**Ionisation energy, band gap and electron affinity for films with (001) faces**

This page gathers ionisation energy, band gap and electron affinity for 13 films with (001) faces. None of these numbers are measured. They come from HSE06@PBE calculations run in GPAW 26.7.0. We did not relax the structures with the same method. They had already been relaxed with PBE.

```json
[
  {"crystal": "RbF(001)", "crystal structure": "rock salt", "film": "8.6 Å", "ionisation energy (eV)": 7.459, "band gap (eV)": 6.742, "electron affinity (eV)": 0.717},
  {"crystal": "HfO2(001)", "crystal structure": "rutile", "film": "9.7 Å", "ionisation energy (eV)": 7.265, "band gap (eV)": 5.500, "electron affinity (eV)": 1.766},
  {"crystal": "LiAlO2(001)", "crystal structure": "P4_12_12", "film": "9.4 Å", "ionisation energy (eV)": 7.645, "band gap (eV)": 5.454, "electron affinity (eV)": 2.191},
  {"crystal": "LuTaO4(001)", "crystal structure": "P2/c", "film": "5.2 Å", "ionisation energy (eV)": 8.045, "band gap (eV)": 5.039, "electron affinity (eV)": 3.006},
  {"crystal": "BaO2(001)", "crystal structure": "I4/mmm", "film": "3.5 Å", "ionisation energy (eV)": 5.539, "band gap (eV)": 4.417, "electron affinity (eV)": 1.123},
  {"crystal": "CsAgCl2(001)", "crystal structure": "Cmcm", "film": "8.7 Å", "ionisation energy (eV)": 6.645, "band gap (eV)": 4.199, "electron affinity (eV)": 2.447},
  {"crystal": "Ba2SnO4(001)", "crystal structure": "I4/mmm", "film": "6.7 Å", "ionisation energy (eV)": 4.833, "band gap (eV)": 3.597, "electron affinity (eV)": 1.235},
  {"crystal": "ZrSO(001)", "crystal structure": "P2_13", "film": "8.6 Å", "ionisation energy (eV)": 5.675, "band gap (eV)": 3.255, "electron affinity (eV)": 2.420},
  {"crystal": "Na4SnS4(001)", "crystal structure": "P-42_1c", "film": "10.5 Å", "ionisation energy (eV)": 6.637, "band gap (eV)": 3.029, "electron affinity (eV)": 3.608},
  {"crystal": "BaAg2SnSe4(001)", "crystal structure": "I222", "film": "4.3 Å", "ionisation energy (eV)": 6.288, "band gap (eV)": 2.500, "electron affinity (eV)": 3.788},
  {"crystal": "MgO(001)", "crystal structure": "Pm-3n", "film": "9.4 Å", "ionisation energy (eV)": 5.581, "band gap (eV)": 2.067, "electron affinity (eV)": 3.514},
  {"crystal": "YN(001)", "crystal structure": "rock salt", "film": "7.4 Å", "ionisation energy (eV)": 3.905, "band gap (eV)": 1.475, "electron affinity (eV)": 2.430},
  {"crystal": "Bi2Se3(001)", "crystal structure": "Pnma", "film": "5.7 Å", "ionisation energy (eV)": 5.572, "band gap (eV)": 1.176, "electron affinity (eV)": 4.396}
]
```

Among these crystals, RbF(001) has the largest band gap (6.742 eV) and Bi2Se3(001) the smallest (1.176 eV). Crystals with a larger electron affinity tend to have a smaller band gap, though not in every case. The tendency does not hold for LuTaO4(001) and Ba2SnO4(001). The electron affinity of LuTaO4(001) is 3.006 eV and that of Ba2SnO4(001) is 1.235 eV, but the band gap of LuTaO4(001) (5.039 eV) is larger than that of Ba2SnO4(001) (3.597 eV).